# Computed elastic constant C44 and elastic constant C33 of crystals of space group R3

PET-OMat-S calculations in UPET 0.3.1 supplied the elastic constant C44 and elastic constant C33 of the 10 crystals of space group R3 in the following table.

```
crystal     C44 (GPa)  C33 (GPa)
Mn3CoSi4       125.20      350.6
Fe3RuSi4       111.56      402.4
Co3PtSi4        70.82      348.9
MnCrIr6Si8      42.89      258.8
TiNiBi2Te6      11.52       50.4
ScGaBi2O6       39.28      141.2
Mg2ZrVS6        24.55      106.7
Mg2ZrSnS6       24.33       98.9
TiAl2BiO6       69.49      242.3
Si11Sn          46.66      182.6
```

Fe3RuSi4 shows the highest elastic constant C33 in the table (402.4 GPa), TiNiBi2Te6 the lowest (50.4 GPa). On the whole, the elastic constant C33 is higher where the elastic constant C44 is higher. A departure from this is found for Mn3CoSi4 and Fe3RuSi4. Although the elastic constant C44 of Mn3CoSi4 is higher (125.20 GPa versus 111.56 GPa), its elastic constant C33 is lower (350.6 GPa versus 402.4 GPa). Dividing the table by whether the crystals contain silicon gives a mean elastic constant C33 of 308.7 GPa for the 5 that do and 127.9 GPa for those that do not.